Here are 9 crystals of space group Imm2 with their volume per atom and density. None of these numbers were measured. They come from PBE calculations run in VASP. The mean atomic mass is bookkeeping. It follows from the formula of each crystal.

```
crystal    mean atomic mass (u)  volume per atom (Å³)  density (g/cm³)
PbS                         120                 36.72             5.41
CaH5                          8                  9.28             1.35
SiC                          20                 10.51             3.17
SiO2                         20                 16.59             2.00
KCaHfSbO6                    48                 13.43             5.88
PbF2                         82                 18.01             7.54
Nd3Si2I                     103                 28.84             5.91
Al3As2N                      41                 18.23             3.72
SnO2                         50                 11.38             7.33
```

There is a clear trend. A higher mean atomic mass tends to come with a higher density. A few crystals may break it. PbS and SnO2 go against the trend. The mean atomic mass is 120 u for PbS and 50 u for SnO2. But the density is 5.41 g/cm³ for PbS and 7.33 g/cm³ for SnO2, so it is lower for PbS. In PbS, the atoms are heavier than in SnO2. On that basis alone, PbS would be the denser material. But its atoms spread out over 36.72 Å³ each, against 11.38 Å³ in SnO2. So PbS is less dense. The density ranges from 1.35 g/cm³ for CaH5 up to 7.54 g/cm³ for PbF2.

Volumes from PBE tend to be a little too large. As a result, the densities come out slightly low.